Calculated change in volume per atom, maximum atomic spin moment, distance to the site's neighbours and gap between filled and empty levels for 10 arsenic-doped crystals follow. Method: r2SCAN, program: unnamed code.

| crystal | crystal structure | defect | change in volume (%) | max. spin moment of an atom (μB) | mean distance to neighbours (Å) | gap between filled and empty levels (eV) |
|---|---|---|---|---|---|---|
| TiSiC2 | Cm | As-doped, cell of 40 atoms | 3.4 | 0.11 | 2.3095 | 0.26 |
| ZnAg2GeSe4 | I-4 | As-doped, cell of 32 atoms | -0.2 | 0.26 | 2.4785 | 0.17 |
| BeO | P4_2/mnm | As-doped, cell of 32 atoms | 8.0 | 0.26 | 2.0508 | 1.01 |
| ZnAl2O4 | spinel | As-doped, cell of 28 atoms | 3.6 | 0.28 | 2.1235 | 1.06 |
| LaGaS2O | Pbcm | As-doped, cell of 40 atoms | 4.3 | 0.30 | 2.3295 | 0.63 |
| Li2Se | antifluorite | As-doped, cell of 48 atoms | 0.4 | 0.31 | 2.6110 | 0.00 |
| MgS | rock salt | As-doped, cell of 54 atoms | 0.8 | 0.32 | 2.6646 | 0.00 |
| BaTiO3 | Amm2 | As-doped, cell of 40 atoms | 5.9 | 0.40 | 2.3817 | 0.37 |
| HfO2 | P2_1/c | As-doped, cell of 24 atoms | 3.1 | 0.41 | 2.5559 | 1.07 |
| Sr5TeSe4 | I4/m | As-doped, cell of 40 atoms | 0.3 | 0.60 | 3.2020 | 0.48 |

The table shows a tendency for maximum atomic spin moment to follow distance to the site's neighbours. Crystals with a larger distance to the site's neighbours mostly have a larger maximum atomic spin moment. The tendency does not hold for As-doped ZnAg2GeSe4 and As-doped LaGaS2O. Despite a larger distance to the site's neighbours (2.4785 Å against 2.3295 Å), As-doped ZnAg2GeSe4 has a smaller maximum atomic spin moment, 0.26 μB against 0.30 μB. Maximum atomic spin moment ranges from 0.11 μB for As-doped TiSiC2 to 0.60 μB for As-doped Sr5TeSe4.